Bulk modulus, shear modulus, volume per atom and Poisson's ratio of crystals of space group C2/m

The table below lists the bulk modulus, shear modulus, volume per atom and Poisson's ratio of 8 crystals of space group C2/m, all calculated with r2SCAN+D3(BJ) in the unnamed code.

```
crystal,bulk modulus (GPa),shear modulus (GPa),volume per atom (Å³),Poisson's ratio
Sc4AlGaN6,225.45,152.82,10.477,0.224
Hg3Bi2S2Cl8,31.34,11.57,26.665,0.336
ZrHf2Se2S4,35.71,24.97,23.570,0.216
TiSn2Te2S4,26.11,17.22,25.912,0.230
HfPtS4,37.48,19.53,20.861,0.278
TiSn2Se2S4,34.66,21.57,22.980,0.242
Al2Ga3InN6,244.53,151.34,9.497,0.243
BiAsTe3,29.60,17.75,32.009,0.250
```

Of all the crystals in the table, BiAsTe3 has the largest volume per atom, 32.009 Å³, and Al2Ga3InN6 the smallest, 9.497 Å³. Crystals with a larger volume per atom tend to have a lower bulk modulus, though the rule is not without exceptions.

The tendency does not hold for Hg3Bi2S2Cl8 and TiSn2Te2S4. Here the crystal with the larger volume per atom, Hg3Bi2S2Cl8 (26.665 Å³ against 25.912 Å³), has the higher bulk modulus: 31.34 GPa against 26.11 GPa. Averaged over the 5 crystals that contain sulfur, the volume per atom comes to 23.998 Å³, compared with 17.328 Å³ for the rest.